Crystals with the cubic perovskite structure: computed minimum direct gaps

We calculated minimum direct gaps for 6 crystals with the cubic perovskite structure with MS2 in GPAW 26.7.0, and the results are collected in the table below. The geometries were taken as relaxed with PBE, a different method from the one used for these results. The mean atomic mass in the table is not a calculated result. It follows directly from the formula.

```
crystal	mean atomic mass (u)	minimum direct gap (eV)
CsPbBr3	116	1.87
PbTiO3	61	1.89
BaZrO3	55	3.75
BaTiO3	47	2.25
YAlO3	33	3.79
KMgF3	24	7.79
```

In most cases a higher mean atomic mass goes along with a smaller minimum direct gap. Compare BaZrO3 with BaTiO3: BaZrO3 has the higher mean atomic mass, 55 u against 47 u, and still its minimum direct gap is larger, 3.75 eV against 2.25 eV. The largest minimum direct gap in the table belongs to KMgF3, at 7.79 eV, and the smallest to CsPbBr3, at 1.87 eV.